**Minimum direct gap and lattice parameter a of crystals of space group Pna2_1 that contain oxygen**

The table lists minimum direct gap and lattice parameter a for 9 crystals of space group Pna2_1 that contain oxygen, calculated at the PBEsol level with VASP. Mean atomic masses derive from the chemical formulas, not from the calculations.

| crystal | mean atomic mass (u) | minimum direct gap (eV) | a (Å) |
|---|---|---|---|
| LiGaO2 | 27.2 | 3.258 | 5.401 |
| LiNbO3 | 29.6 | 3.129 | 5.380 |
| NaGaO2 | 31.2 | 2.899 | 5.532 |
| NbAsO4 | 38.6 | 2.889 | 5.434 |
| CdTiO3 | 41.7 | 2.382 | 5.421 |
| MgZnO2 | 30.4 | 2.063 | 5.654 |
| SbO2 | 51.3 | 2.012 | 5.470 |
| AlCuO2 | 30.6 | 0.600 | 5.210 |
| GaCuO2 | 41.3 | 0.178 | 5.332 |

Extremes of lattice parameter a: MgZnO2 at 5.654 Å and AlCuO2 at 5.210 Å. No clear trend links the lattice parameter a to the minimum direct gap for these crystals.